Here we look at 9 point defects in crystals that contain silicon. For each one the table gives outward shift of the neighbours and defect formation energy, calculated with PET-OMat-S using UPET.

```
crystal    crystal structure                                                                 defect  mean outward shift of neighbours (Å)  defect formation energy (eV)
Si6GeC5                   Cm                       Ge-on-C antisite (site 2 of 5), cell of 24 atoms                                   0.3                           4.1
Ge2SiN4                   Pm                              N vacancy (site 6 of 8), cell of 27 atoms                                  -0.1                           2.3
SiC                     Imm2  C vacancy, +2.25% biaxial strain in the (110) plane, cell of 31 atoms                                   0.0                           3.2
TiNbMoSi6                 P2                                           Mo vacancy, cell of 35 atoms                                  -0.1                           3.9
Si3Ge                   P2/m                   Si vacancy (next to 2 Ge and 2 Si), cell of 31 atoms                                  -0.3                           2.9
HfTiSi2O8              I-4m2                      Ti-on-Si antisite (site 1 of 2), cell of 36 atoms                                   0.1                           0.0
ZrSiC2                Pmc2_1                                     C-on-Si antisite, cell of 32 atoms                                   0.2                           2.9
ZnSiN2                   R3m                             N vacancy (next to 1 Si), cell of 27 atoms                                   0.0                           1.1
TiNbSi4                 F222                                           Ti vacancy, cell of 35 atoms                                   0.0                           4.1
```

Of all the crystals here, the Ge-on-C antisite in Si6GeC5 has the largest outward shift of the neighbours, with 0.3 Å. The smallest outward shift of the neighbours is found for the Si vacancy in Si3Ge, with -0.3 Å. We find no clear trend connecting defect formation energy and outward shift of the neighbours for these crystals. For the outward shift of the neighbours, a mean of 0.2 Å holds for the 3 crystals that contain carbon, and a mean of -0.1 Å for the others.

Two points apply to the defects. They are neutral, and their energies are for exchange of atoms with the pure elements.